## Calculated lattice parameter a and net spin moment per atom of crystals of space group Im-3

This table gives lattice parameter a and net spin moment per atom for 13 crystals of space group Im-3. None of these values are measured. They come from PBE calculations carried out in VASP. No calculation was needed for the mean atomic mass, since it follows from the formula.

| crystal | a (Å) | net moment per atom (μB) | mean atomic mass (u) |
|---|---|---|---|
| LaFe4As12 | 8.36 | 0.030 | 74.2 |
| CaCu3Ru4O12 | 7.47 | 0.185 | 41.3 |
| BaCu3Ru4O12 | 7.54 | 0.144 | 46.2 |
| KFe4Sb12 | 9.23 | 0.174 | 101.4 |
| BaIn12Ni4 | 9.68 | 0.000 | 102.9 |
| LaFe4Sb12 | 9.18 | 0.057 | 107.3 |
| SrFe4Sb12 | 9.22 | 0.116 | 104.2 |
| CaV4Cu3O12 | 7.33 | 0.032 | 31.3 |
| YTi4Cu3O12 | 7.47 | 0.100 | 33.1 |
| CaCu3Sn4O12 | 7.77 | 0.150 | 44.9 |
| V4Mn3PbO12 | 7.49 | 0.950 | 38.4 |
| LaFe4P12 | 7.82 | 0.000 | 43.2 |
| La12CdNi6 | 10.22 | 0.000 | 112.2 |

The mean atomic mass and the lattice parameter a tend to go together in this table: a higher mean atomic mass usually comes with a larger lattice parameter a. BaCu3Ru4O12 and LaFe4P12 go against this trend. BaCu3Ru4O12 has the higher mean atomic mass of the two (46.2 u against 43.2 u), yet its lattice parameter a (7.54 Å) is smaller than that of LaFe4P12 (7.82 Å). LaFe4Sb12 and KFe4Sb12 do not follow the tendency either. Although the mean atomic mass of LaFe4Sb12 is higher (107.3 u versus 101.4 u), LaFe4Sb12 has a lattice parameter a that is smaller than that of KFe4Sb12, 9.18 Å versus 9.23 Å.